Here are the calculated density of states near the Fermi level and work function for 17 sheets that contain titanium, obtained with PBEsol in Quantum ESPRESSO.

| crystal | DOS within 0.2 eV of the Fermi level (states/eV per atom) | work function (eV) |
|---|---|---|
| TiSnSe2S2 | 0.203 | 5.92 |
| TiSnSe4 | 0.204 | 5.77 |
| TiMo2S6 | 0.225 | 5.73 |
| TiWSe2S2 | 0.591 | 5.69 |
| TiPBr | 0.203 | 5.45 |
| Ti2Se3S | 0.243 | 5.41 |
| TiTeSe | 0.487 | 5.21 |
| TiMoSe2S2 | 0.498 | 5.18 |
| TiMo2Se6 | 0.297 | 5.17 |
| TiTeS | 0.298 | 5.10 |
| TiMoSe4 | 0.593 | 5.04 |
| TiPS4 | 0.364 | 5.00 |
| TiBrO | 0.509 | 4.81 |
| TiMoTe4 | 0.629 | 4.81 |
| TiTe2 | 0.484 | 4.80 |
| TiTaTe2S2 | 0.593 | 4.69 |
| TiMoTe2Se2 | 0.552 | 4.68 |

The work function is largest for TiSnSe2S2 (5.92 eV) and smallest for TiMoTe2Se2 (4.68 eV). The work function and the density of states near the Fermi level mostly run opposite: where the work function is larger, the density of states near the Fermi level tends to be lower. Compare TiWSe2S2 with TiTeS: work function 5.69 eV against 5.10 eV, density of states near the Fermi level 0.591 states/eV per atom against 0.298 states/eV per atom. The work function of TiWSe2S2 is larger, and still its density of states near the Fermi level is higher.